Table of density and shortest interatomic distance for elemental crystals

Listed below are the calculated density and shortest interatomic distance of 9 elemental crystals. The calculations were done with PBEsol in the unnamed code.

\begin{tabular}{lrrr}
\hline
crystal & structure & density (g/cm³) & shortest distance (Å) \\
\hline
Li & diamond & 0.45 & 2.553 \\
Sr & hcp & 2.78 & 4.190 \\
C & diamond & 3.55 & 1.539 \\
Ge & P6\_3/mmc & 5.29 & 2.450 \\
Cr & Pm-3m & 7.02 & 2.308 \\
Fe & bcc & 8.57 & 2.414 \\
Nb & bcc & 8.81 & 2.833 \\
Cd & hcp & 8.87 & 2.946 \\
Ni & hcp & 9.34 & 2.450 \\
\hline
\end{tabular}

Knowing the shortest interatomic distance of a crystal in this set tells one little about its density. The largest shortest interatomic distance in the table belongs to Sr, with 4.190 Å, and the smallest shortest interatomic distance to C, with 1.539 Å.